The following table contains the density of states near the Fermi level and maximum atomic spin moment of 6 crystals that contain ruthenium. These values were obtained by calculation with r2SCAN, run in VASP. The crystal structures had been relaxed with PBEsol before these calculations were made. The mean atomic mass given in the table was not a result of the calculations but followed from the chemical formula.

| crystal | structure | DOS within 0.2 eV of the Fermi level (states/eV per atom) | mean atomic mass (u) | max. spin moment of an atom (μB) |
|---|---|---|---|---|
| YRu3Sn2 | P6/mmm | 0.82 | 105 | 0.584 |
| BaRuO3 | cubic perovskite | 0.24 | 57 | 1.623 |
| CoNiCuRu | F-43m | 0.51 | 71 | 2.160 |
| Fe2RuPb | Heusler | 0.89 | 105 | 2.728 |
| YRu3Pb2 | P6/mmm | 0.90 | 134 | 0.696 |
| Co3Ni2Ru | Pmmm | 1.05 | 66 | 1.958 |

The maximum atomic spin moment ranged from 0.584 μB for YRu3Sn2 to 2.728 μB for Fe2RuPb. Across these crystals, the maximum atomic spin moment varied without any evident pattern with respect to the mean atomic mass.